Films that contain iodine: surface energy and mean nearest-neighbour distance

For this comparison I took 9 films that contain iodine and calculated their surface energy and mean nearest-neighbour distance with SevenNet-0, using SevenNet.

```
crystal         crystal structure    film  surface energy (J/m²)  mean nearest-neighbour distance (Å)
Ni2PI(010)                     Cm   7.4 Å                   0.41                                2.209
CaI2(001)                    Pnnm  11.4 Å                   0.23                                3.079
BaSrI2F2(010)              P2_1/m   4.6 Å                   0.22                                2.646
Ba6SiGeI4(010)               Fdd2   3.6 Å                   0.21                                3.404
CaIF(11-20)              P6_3/mmc   8.3 Å                   0.15                                2.489
CuI(10-10)               wurtzite  14.5 Å                   0.11                                2.581
Cu2HgI4(101)                I-42m  11.1 Å                   0.07                                2.597
LiBiI4(110)                  Imma  12.5 Å                   0.05                                2.914
Cs2IF(11-20)                 R-3m   4.8 Å                   0.05                                3.073
```

I looked for a link between the mean nearest-neighbour distance and the surface energy in these crystals and did not find a clear one.